## Films that contain tantalum compared by density of states near the Fermi level and work function

Below are 10 films that contain tantalum. For each, the table gives density of states near the Fermi level and work function, calculated with revPBE in SIESTA. The geometry was not relaxed here. That step used PBE beforehand.

\begin{tabular}{lrrrr}
\hline
crystal & crystal structure & film & DOS within 0.2 eV of the Fermi level (states/eV per atom) & work function (eV) \\
\hline
Ta2Co(101) & I4/mcm & 5.8 Å & 1.254 & 3.6 \\
ZrTaW2Si4(010) & – & 10 Å, Ta at the surface & 0.863 & 3.7 \\
TaNbMo3(11-20) & R3m & 9.1 Å & 0.751 & 4.0 \\
Ta2WSi6(001) & – & 13 Å, Ta at the surface & 0.571 & 3.9 \\
TaVWSi6(001) & – & 13 Å, V at the surface & 0.554 & 4.1 \\
TaNbWSi6(001) & – & 13 Å, Nb at the surface & 0.533 & 3.7 \\
TaIrSi2(100) & Pmn2\_1 & 10.3 Å & 0.431 & 4.3 \\
HfTaWSi6(001) & – & 13 Å, Hf at the surface & 0.422 & 3.1 \\
Ta2VC3(10-10) & P-3m1 & 8.1 Å & 0.402 & 3.8 \\
TiTa2C3(10-10) & P-3m1 & 10.9 Å & 0.300 & 4.0 \\
\hline
\end{tabular}

At the top of the range is Ta2Co(101), with the highest density of states near the Fermi level: 1.254 states/eV per atom. At the bottom is TiTa2C3(10-10), with 0.300 states/eV per atom. Compare density of states near the Fermi level with work function. No clear pattern emerges in this table.